The 13 films with (010) faces that contain phosphorus in the table below were calculated with SevenNet-l3i5 in SevenNet, and for each we give the mean nearest-neighbour distance and surface energy.

| crystal | crystal structure | film | mean nearest-neighbour distance (Å) | surface energy (J/m²) |
|---|---|---|---|---|
| Nb2AsP(010) | Imm2 | 8.5 Å | 2.53 | 2.228 |
| Ta2AsP(010) | Imm2 | 8.5 Å | 2.53 | 2.118 |
| AlIn3P4(010) | Cm | 8.3 Å | 2.47 | 0.640 |
| Al2In3As3P2(010) | Cm | 4.1 Å | 2.44 | 0.496 |
| TiMoP2(010) | Imm2 | 5.0 Å | 2.41 | 2.070 |
| AlGaInP3(010) | Imm2 | 8.0 Å | 2.39 | 0.714 |
| Al2GaAsP2(010) | Imm2 | 11.7 Å | 2.38 | 0.942 |
| ZrP2(010) | Pnma | 5.2 Å | 2.36 | 1.173 |
| WP2(010) | Cmc2_1 | 11.2 Å | 2.28 | 0.782 |
| Bi4PClO4(010) | C2/m | 3.9 Å | 2.27 | 0.332 |
| Ru2AsP(010) | Pmc2_1 | 6.5 Å | 2.25 | 1.577 |
| Co2AsP(010) | Pmn2_1 | 15.6 Å | 2.25 | 1.435 |
| MnCoP(010) | Pnma | 3.4 Å | 2.25 | 2.026 |

The surface energy and the mean nearest-neighbour distance vary largely independently of each other across the table.